# Computed minimum direct gaps of crystals of two elements

For 15 crystals of two elements, the minimum direct gaps were computed at the HSE06@PBE level with GPAW 26.7.0. The values are given in the table. Structural relaxation had been performed beforehand with rev-vdW-DF2. The mean atomic mass was not a result of the calculations but followed from the chemical formula.

| crystal | structure | mean atomic mass (u) | minimum direct gap (eV) |
|---|---|---|---|
| LiF | I4/mmm | 12.97 | 9.3 |
| PbF2 | Pnma | 81.73 | 5.8 |
| CdCl2 | R-3m | 61.10 | 4.9 |
| SnF2 | P2_12_12_1 | 52.24 | 4.9 |
| Ge2O3 | Cmcm | 38.65 | 3.4 |
| Sb2O3 | P2_1/c | 58.30 | 3.4 |
| PbO | wurtzite | 111.60 | 2.8 |
| ZrS2 | CdI2 type | 51.78 | 2.7 |
| SiC | P-6m2 | 20.05 | 2.7 |
| SiC | R3m | 20.05 | 2.5 |
| WS2 | R3m | 82.65 | 2.4 |
| ZnO | P6_3/mmc | 40.69 | 2.4 |
| Si3H | P-3m1 | 21.32 | 2.0 |
| GaI | C2/m | 98.31 | 1.6 |
| Y2Se3 | Pnma | 82.95 | 1.2 |

The mean atomic mass and the minimum direct gap did not follow each other in any evident way. A mean minimum direct gap of 6.7 eV was found for the 3 crystals that contain fluorine, and one of 2.7 eV for the rest.